## Table of mean nearest-neighbour distance, density of states near the Fermi level and surface energy for films with (110) faces that contain titanium

The table below lists the mean nearest-neighbour distance, density of states near the Fermi level and surface energy of 11 films with (110) faces that contain titanium, calculated with PBEsol in Quantum ESPRESSO.

| crystal | crystal structure | film | mean nearest-neighbour distance (Å) | DOS within 0.2 eV of the Fermi level (states/eV per atom) | surface energy (J/m²) |
|---|---|---|---|---|---|
| HfTi2CN2(110) | I4/mmm | 8.8 Å | 2.0691 | 0.30 | 1.40 |
| ZrTi2CN2(110) | I4mm | 8.7 Å | 2.0648 | 0.27 | 1.50 |
| TiZn2Pd(110) | P4/mmm | 8.5 Å | 2.5947 | 0.88 | 1.62 |
| Ti2CN(110) | P4/mmm | 8.5 Å | 2.0580 | 0.24 | 1.62 |
| TiGa(110) | P4/mmm | 9.8 Å | 2.7414 | 0.82 | 1.64 |
| TiAl(110) | P4/mmm | 10.0 Å | 2.7618 | 0.87 | 1.81 |
| TiNbCu2(110) | P4mm | 4.4 Å | 2.5347 | 1.18 | 2.06 |
| Ti(110) | fcc | 10.0 Å | 2.7697 | 1.65 | 2.09 |
| TiNbRu2(110) | P4/mmm | 8.6 Å | 2.6021 | 0.76 | 2.55 |
| TiMoN(110) | Imma | 4.5 Å | 1.9520 | 0.98 | 2.95 |
| Ti2N(110) | I4_1/amd | 5.8 Å | 1.9687 | 0.99 | 3.00 |

Crystals with a higher surface energy mostly also have a higher density of states near the Fermi level. For TiNbRu2(110) (surface energy 2.55 J/m², density of states near the Fermi level 0.76 states/eV per atom) and TiZn2Pd(110) (surface energy 1.62 J/m², density of states near the Fermi level 0.88 states/eV per atom), the tendency fails: the higher surface energy belongs to TiNbRu2(110), yet its density of states near the Fermi level is lower. A further case of this kind is Ti2CN(110) compared with HfTi2CN2(110). Although Ti2CN(110) has the higher surface energy of the two, at 1.62 J/m² against 1.40 J/m², its density of states near the Fermi level is lower, at 0.24 states/eV per atom against 0.30 states/eV per atom. The 3 crystals that contain carbon have a mean surface energy of 1.51 J/m², and the others one of 2.21 J/m². With surface energies of 1.62 J/m² and 1.64 J/m², Ti2CN(110) and TiGa(110) are almost alike in this respect, yet their densities of states near the Fermi level of 0.24 states/eV per atom and 0.82 states/eV per atom are clearly apart. At 3.00 J/m², the surface energy of Ti2N(110) is the highest listed here. The lowest value, 1.40 J/m², is that of HfTi2CN2(110).